The 9 nitrogen vacancies in the table below were calculated with PBEsol in VASP, and for each we give the outward shift of the neighbours, gap between filled and empty levels and maximum atomic spin moment.

```
crystal,crystal structure,defect,mean outward shift of neighbours (Å),gap between filled and empty levels (eV),max. spin moment of an atom (μB)
LiNO3,R-3c,"N vacancy, cell of 39 atoms",-0.36,1.06,0.340
Sr2BBrN2,R-3m,"N vacancy, cell of 23 atoms",-0.16,0.00,0.072
Al5In3N8,P3m1,"N vacancy (site 2 of 8), cell of 47 atoms",-0.12,0.00,0.150
Si3Ge3N8,P-6,"N vacancy (next to 3 Ge), cell of 27 atoms",-0.11,0.00,0.127
Ge3N4,I-43d,"N vacancy, cell of 27 atoms",-0.09,0.00,0.106
Si5GeN8,I-4,"N vacancy (next to 1 Ge and 2 Si), cell of 27 atoms",-0.09,0.16,0.160
GaAl3N4,P-43m,"N vacancy, cell of 31 atoms",-0.03,0.00,0.155
ZrSi3GeSnN8,R3m,"N vacancy (next to 1 Ge, 2 Si and 1 Zr), cell of 27 atoms",0.00,0.08,0.216
AlGaB2N4,Amm2,"N vacancy (next to 2 Al and 2 B), cell of 31 atoms",0.03,0.24,0.138
```

The N vacancy in LiNO3 has the largest maximum atomic spin moment in the table, at 0.340 μB, and the N vacancy in Sr2BBrN2 has the smallest maximum atomic spin moment, at 0.072 μB. Crystals with a larger gap between filled and empty levels tend to have a larger maximum atomic spin moment as well, though not necessarily without exceptions. One exception is given by the N vacancy in AlGaB2N4 and the N vacancy in GaAl3N4: the gap between filled and empty levels is larger for the N vacancy in AlGaB2N4 (0.24 eV) than for the N vacancy in GaAl3N4 (0.00 eV), while the maximum atomic spin moment is smaller for the N vacancy in AlGaB2N4 (0.138 μB) than for the N vacancy in GaAl3N4 (0.155 μB).